Poisson's ratio and formation energy for a set of crystals of space group P1 that contain oxygen

Values: Poisson's ratio and formation energy of 11 crystals of space group P1 that contain oxygen, obtained from MACE-MPA-0 calculations run in MACE 0.3.16.

| crystal | Poisson's ratio | formation energy (eV/atom) |
|---|---|---|
| LuYNb2O8 | 0.30 | -3.202 |
| YScTa2O8 | 0.31 | -3.328 |
| Na2Ga2Si3GeO12 | 0.27 | -2.431 |
| ScInSiGeO7 | 0.33 | -2.548 |
| K8TiPbO8 | 0.32 | -1.801 |
| ScAl3Ga4O12 | 0.29 | -2.631 |
| ScAlGa2In4O12 | 0.33 | -2.132 |
| K4ZnCd3O6 | 0.33 | -1.304 |
| TiGe3As4O2 | 0.23 | -0.600 |
| Zr3Hf3O2 | 0.33 | -1.435 |
| Ba4SiGe3O12 | 0.28 | -2.606 |

The formation energy does not follow the Poisson's ratio in any clear way here. The formation energy ranges from -3.328 eV/atom for YScTa2O8 to -0.600 eV/atom for TiGe3As4O2.